Crystals of space group P4/mmm: density and volume per atom

Calculations with PBE in SIESTA give the density and volume per atom shown here. The set holds 14 crystals of space group P4/mmm.

| crystal | density (g/cm³) | volume per atom (Å³) |
|---|---|---|
| Al2Ir | 7.8 | 17.42 |
| Cu6AsP | 8.0 | 12.65 |
| FePdIr6 | 19.1 | 14.28 |
| K2GaAuI6 | 4.6 | 39.92 |
| BaFe2PbO6 | 7.5 | 12.19 |
| CuRh | 10.4 | 13.27 |
| Hg2TeSe | 9.8 | 25.87 |
| InCuPt2 | 14.7 | 16.01 |
| LaZnO2 | 6.9 | 14.16 |
| Sr2HfRuO6 | 6.9 | 13.24 |
| Rb2PtCl4 | 3.7 | 32.30 |
| Ti2MnIr | 10.1 | 14.09 |
| TiCuRu2 | 9.5 | 13.77 |
| PdRh | 11.9 | 14.62 |

K2GaAuI6 has the largest volume per atom in the table, at 39.92 Å³. BaFe2PbO6 has the smallest volume per atom, at 12.19 Å³. Knowing the volume per atom of a crystal here does not help predict its density.

A simple formula links these quantities. Divide the mean atomic mass (in u) by the volume per atom (in Å³). Then multiply by 1.6605, and the density is in g/cm³. FePdIr6 and Ti2MnIr have nearly the same volume per atom, 14.28 Å³ and 14.09 Å³. Their density differs clearly: 19.1 g/cm³ against 10.1 g/cm³.